# Table of formation energy and net spin moment per atom for crystals of space group Imm2

For 7 crystals of space group Imm2, the formation energy and net spin moment per atom were calculated with r2SCAN using GPAW, and the results are collected in the following table.

```
crystal       formation energy (eV/atom)  net moment per atom (μB)
Hf2TiVO8                           −3.29                     0.083
HfTi2WO8                           −3.05                     0.167
TiWSi2O8                           −2.61                     0.000
HfIn2Cu2SnO8                       −1.70                     0.025
HfTiCrN3                           −1.51                     0.372
Mn2CdSe2S                          −0.87                     1.667
Mn2PbTe2Se                         −0.52                     1.667
```

Of the crystals listed, 4 contain oxygen. Their mean net spin moment per atom is 0.069 μB, while the mean for all others is 1.235 μB. Crystals with a larger net spin moment per atom tend to have a higher formation energy as well, although the relation is not strict.

The comparison of Hf2TiVO8 with TiWSi2O8 runs against this pattern. Although Hf2TiVO8 has a larger net spin moment per atom (0.083 μB versus 0.000 μB), its formation energy of −3.29 eV/atom is lower than that of TiWSi2O8 (−2.61 eV/atom). The same kind of departure appears when HfTi2WO8 is compared with HfIn2Cu2SnO8. At 0.167 μB, the net spin moment per atom of HfTi2WO8 is larger than that of HfIn2Cu2SnO8, which is 0.025 μB, but the formation energy of HfTi2WO8, at −3.05 eV/atom, is lower than the value of −1.70 eV/atom for HfIn2Cu2SnO8.